Films that contain tellurium and their electron affinity, minimum direct gap and ionisation energy

The table that follows gathers 8 films that contain tellurium together with their electron affinity, minimum direct gap and ionisation energy. The values are not measured but calculated, with HSE06 as implemented in VASP 6.6.1.

| crystal | crystal structure | film | electron affinity (eV) | minimum direct gap (eV) | ionisation energy (eV) |
|---|---|---|---|---|---|
| Al2CuAgTe4(100) | I-42m | 15.2 Å | 4.3 | 1.3 | 5.6 |
| Ge2TeSe(11-20) | R3m | 8.2 Å | 3.9 | 1.4 | 5.2 |
| Ag2GeTeS2(100) | Imm2 | 8.3 Å | 4.0 | 2.0 | 6.1 |
| MgHgTe2(110) | I-42d | 9.1 Å | 3.7 | 2.2 | 5.9 |
| ZnBeTe2(110) | I-42d | 6.2 Å | 3.6 | 2.5 | 5.9 |
| Mg2CdHgTe4(11-20) | P3m1 | 6.9 Å | 3.4 | 2.6 | 5.9 |
| SrGeTeO6(11-20) | P312 | 10.2 Å | 4.3 | 3.7 | 8.0 |
| TeO2(100) | P4_12_12 | 7.3 Å | 2.3 | 4.3 | 6.5 |

The largest minimum direct gap in the table belongs to TeO2(100) and the smallest to Al2CuAgTe4(100). By and large, minimum direct gap and ionisation energy move in the same direction in this table. A counterexample: ZnBeTe2(110) (minimum direct gap 2.5 eV, ionisation energy 5.9 eV) and Ag2GeTeS2(100) (minimum direct gap 2.0 eV, ionisation energy 6.1 eV). The minimum direct gap of ZnBeTe2(110) is larger, yet its ionisation energy is lower.